**Calculated Poisson's ratio and volume per atom for crystals that contain germanium**

Below, the Poisson's ratio and volume per atom are listed for 13 crystals that contain germanium. These values were obtained from calculations with SevenNet-0 in SevenNet 0.13.0. The mean atomic mass is not a result of the calculations but follows directly from the formula.

| crystal | Poisson's ratio | volume per atom (Å³) | mean atomic mass (u) |
|---|---|---|---|
| Ir3Ge (I4/mcm) | 0.415 | 14.5 | 162.32 |
| LaIn2SiGe (I4mm) | 0.444 | 24.7 | 93.85 |
| BaAuSi2Ge (I4mm) | 0.401 | 22.0 | 92.62 |
| Ge11C (Cm) | 0.351 | 21.1 | 67.58 |
| Hf3Ge3N8 (Cc) | 0.329 | 14.7 | 61.82 |
| Si5Ge3PbC3 (Cm) | 0.369 | 16.2 | 50.13 |
| TaSi5Ge3C3 (Cm) | 0.355 | 15.2 | 47.94 |
| ZnCdGeSnO6 (R3) | 0.312 | 12.7 | 46.51 |
| CeGeO4 (I4_1/a) | 0.339 | 12.4 | 46.12 |
| ZrHfSiGeO8 (Pmmm) | 0.305 | 11.1 | 41.54 |
| Si3Ge (P-4m2) | 0.287 | 21.1 | 39.22 |
| Mg2SiGeN4 (P2_1) | 0.276 | 11.4 | 25.67 |
| Li8TiGeO8 (Amm2) | 0.276 | 10.1 | 16.89 |

The mean atomic mass and the Poisson's ratio broadly rise together: the crystals with a higher mean atomic mass mostly have a higher Poisson's ratio. Against this tendency, Ge11C has a higher mean atomic mass than Si5Ge3PbC3 (67.58 u against 50.13 u) and still a lower Poisson's ratio (0.351 against 0.369). A mean Poisson's ratio of 0.308 is found for the 4 crystals that contain oxygen, compared with 0.359 for the rest. Whether all of these crystals can actually be made is not shown by such calculations, and some exist only on paper.